## Exercise: density of states near the Fermi level and mean nearest-neighbour distance for crystals of four elements

The density of states near the Fermi level and mean nearest-neighbour distance of 12 crystals of four elements were calculated with PBEsol. The program was VASP. The results are in the table.

| crystal | DOS within 0.2 eV of the Fermi level (states/eV per atom) | mean nearest-neighbour distance (Å) |
|---|---|---|
| AlFeBi2O6 (C2/m) | 0.3 | 1.967 |
| AlB4As2P3 (R3m) | 0.1 | 2.031 |
| TiRuPb2O6 (I4/m) | 0.3 | 2.100 |
| Ba2TaIrO6 (P4/mmm) | 0.3 | 2.152 |
| TiNb4C2N3 (R3m) | 0.4 | 2.172 |
| CoNi2IrGe4 (Pm) | 0.3 | 2.358 |
| CoNi2Si3Ge3 (I-4m2) | 0.2 | 2.367 |
| GaInAsP3 (P3m1) | 0.1 | 2.409 |
| Al2Ga3Bi2P3 (R3m) | 0.1 | 2.435 |
| Pd3RuSi3Ge (R3) | 0.4 | 2.508 |
| IrRuGePb (P4mm) | 0.6 | 2.671 |
| Ba2ZrHfAs4 (P4mm) | 0.1 | 2.694 |

The mean nearest-neighbour distance ranges from 1.967 Å for AlFeBi2O6 to 2.694 Å for Ba2ZrHfAs4. The density of states near the Fermi level and the mean nearest-neighbour distance show no clear relation in this table.